## Band gap and volume per atom across crystals that contain zinc

This table holds calculated values of the band gap and volume per atom for 13 crystals that contain zinc. The calculations were done in Quantum ESPRESSO at the revPBE level. The mean atomic mass follows from the formula and does not depend on the calculations.

<table>
<tr><th>crystal</th><th>structure</th><th>band gap (eV)</th><th>mean atomic mass (u)</th><th>volume per atom (Å³)</th></tr>
<tr><td>ZnAl2O4</td><td>spinel</td><td>3.850</td><td>26.2</td><td>9.93</td></tr>
<tr><td>Ba2ZnMoO6</td><td>Fm-3m</td><td>2.294</td><td>53.2</td><td>13.97</td></tr>
<tr><td>Mg3ZnO4</td><td>Pm-3m</td><td>2.143</td><td>25.3</td><td>9.99</td></tr>
<tr><td>ZnS</td><td>wurtzite</td><td>2.103</td><td>48.7</td><td>20.68</td></tr>
<tr><td>MgZnO2</td><td>P4/mmm</td><td>1.478</td><td>30.4</td><td>10.12</td></tr>
<tr><td>ZnAl2Se4</td><td>spinel</td><td>1.326</td><td>62.2</td><td>22.26</td></tr>
<tr><td>ZnSe</td><td>wurtzite</td><td>1.215</td><td>72.2</td><td>24.15</td></tr>
<tr><td>MgZn3O4</td><td>Pm-3m</td><td>1.055</td><td>35.6</td><td>10.24</td></tr>
<tr><td>ZnO</td><td>rock salt</td><td>0.771</td><td>40.7</td><td>10.35</td></tr>
<tr><td>ZnO</td><td>zinc blende</td><td>0.730</td><td>40.7</td><td>12.59</td></tr>
<tr><td>Ba2ZnTeO6</td><td>Fm-3m</td><td>0.429</td><td>56.4</td><td>14.32</td></tr>
<tr><td>ZnCdHgTe3</td><td>P3m1</td><td>0.000</td><td>126.9</td><td>35.33</td></tr>
<tr><td>ZnCdHgSe3</td><td>P3m1</td><td>0.000</td><td>102.5</td><td>28.80</td></tr>
</table>

Among these crystals, ZnCdHgTe3 has the largest volume per atom, at 35.33 Å³, and ZnAl2O4 the smallest volume per atom, at 9.93 Å³. Crystals with a larger volume per atom mostly have a higher mean atomic mass as well, although this is a tendency rather than a strict rule.

An exception appears with Mg3ZnO4 and ZnAl2O4. The mean atomic mass of Mg3ZnO4 is lower (25.3 u, against 26.2 u for ZnAl2O4), even though Mg3ZnO4 has the larger volume per atom (9.99 Å³, against 9.93 Å³). Averaged over the 8 crystals that contain oxygen, the volume per atom is 11.44 Å³, compared with 26.24 Å³ for the remaining crystals.